**Point defects in crystals that contain oxygen: computed distance to the site's neighbours and change in volume per atom**

Listed are 13 point defects in crystals that contain oxygen with their distance to the site's neighbours and change in volume per atom, all calculated with PBEsol as implemented in the unnamed plane-wave code.

```
crystal	crystal structure	defect	mean distance to neighbours (Å)	change in volume (%)
TiO2	rutile	6.25% Br	2.4761	9.64
IrO2	Pa-3	25% Al	1.9334	-3.24
CaGe2O5	Pbam	Se-doped, cell of 32 atoms	2.3057	6.03
CaCu2O3	Pmmn	N-doped, cell of 48 atoms	1.8075	0.32
KNbO3	Amm2	16.7% S	2.4203	13.25
In2O3	R3m	Ce-doped, cell of 35 atoms	2.1637	2.13
W3MoO12	P4	Nb-doped, cell of 32 atoms	1.9198	4.15
ZrO2	P2_1/c	12.5% Ru	2.1312	-0.89
HfO2	Pca2_1	6.25% Y	2.2655	1.29
PaSO	half-Heusler	As-doped, cell of 24 atoms	2.7146	2.02
MgBi2O6	P4_2/mnm	12.5% As	1.8919	-3.23
SrBi2O6	P-31m	Ge-doped, cell of 27 atoms	1.9120	-3.34
Bi2SeO2	I4/mmm	3.85% Ru	2.2406	-0.56
```

As-doped PaSO has the largest distance to the site's neighbours in the table (2.7146 Å), and N-doped CaCu2O3 has the smallest distance to the site's neighbours (1.8075 Å). In general, the distance to the site's neighbours is larger where the change in volume per atom is larger.

N-doped CaCu2O3 and IrO2 with 25% Al go against this tendency: N-doped CaCu2O3 has the larger change in volume per atom (0.32 % against -3.24 %), yet its distance to the site's neighbours is smaller (1.8075 Å against 1.9334 Å). Nb-doped W3MoO12 and Bi2SeO2 with 3.85% Ru likewise break the trend. The change in volume per atom of Nb-doped W3MoO12 is larger, at 4.15 % compared with -0.56 %, whereas its distance to the site's neighbours is smaller: 1.9198 Å against 2.2406 Å for Bi2SeO2 with 3.85% Ru.